### Calculated minimum direct gaps of crystals of space group R-3m

We calculated the minimum direct gaps of 7 crystals of space group R-3m with PBEsol0, using VASP. The results are given in the table. Structural relaxation had been done with r2SCAN before these calculations. The column for mean atomic mass is derived from the formula alone.

| crystal | minimum direct gap (eV) | mean atomic mass (u) |
|---|---|---|
| TlBiSe2 | 1.073 | 142.8 |
| ScTlSe2 | 2.631 | 101.8 |
| CuBiBr4 | 2.253 | 98.7 |
| CuBiF4 | 3.493 | 58.1 |
| TiSn3S8 | 2.114 | 55.0 |
| LiInS2 | 3.481 | 46.5 |
| LiInO2 | 4.716 | 38.4 |

The minimum direct gap ranges from 1.073 eV for TlBiSe2 to 4.716 eV for LiInO2. The minimum direct gap tends to be smaller in crystals whose mean atomic mass is higher. ScTlSe2 and TiSn3S8 go against this tendency. The mean atomic mass of ScTlSe2 is higher (101.8 u against 55.0 u), yet its minimum direct gap is larger (2.631 eV against 2.114 eV).